The table lists the formation energy, longitudinal speed of sound and transverse speed of sound of 11 crystals that contain lithium. All values were calculated with MACE-MPA-0+D3(BJ) in MACE 0.3.16.

```
crystal      structure  formation energy (eV/atom)  longitudinal speed of sound (km/s)  transverse speed of sound (km/s)
Li3NbTe3Se         R3m                     -0.6763                                 2.5                             1.333
LiAgS             Cmcm                     -0.6919                                 3.2                             1.689
LiAuO           I4/mmm                     -1.0795                                 3.6                             1.827
NaLiS2           P-3m1                     -0.9762                                 4.8                             2.316
RbLiNb2O6           R3                     -2.5812                                 4.1                             2.324
Li4Sn2SO5           Cm                     -1.7791                                 4.7                             2.502
NaLiY2S4           P-1                     -1.9771                                 5.4                             3.204
LiTa2AgO6         Cmmm                     -2.4773                                 6.0                             3.409
Li4Ta3NbO12         R3                     -2.8673                                 5.9                             3.526
Li2TaNbO6           R3                     -2.7637                                 6.1                             3.571
Li2MgO2          P-3m1                     -2.3882                                 9.1                             5.543
```

Crystals with a higher transverse speed of sound mostly have a lower formation energy. Compare NaLiY2S4 with RbLiNb2O6. The transverse speed of sound is higher for NaLiY2S4 (3.204 km/s against 2.324 km/s). The formation energy is higher for NaLiY2S4 (-1.9771 eV/atom against -2.5812 eV/atom). This runs against the tendency.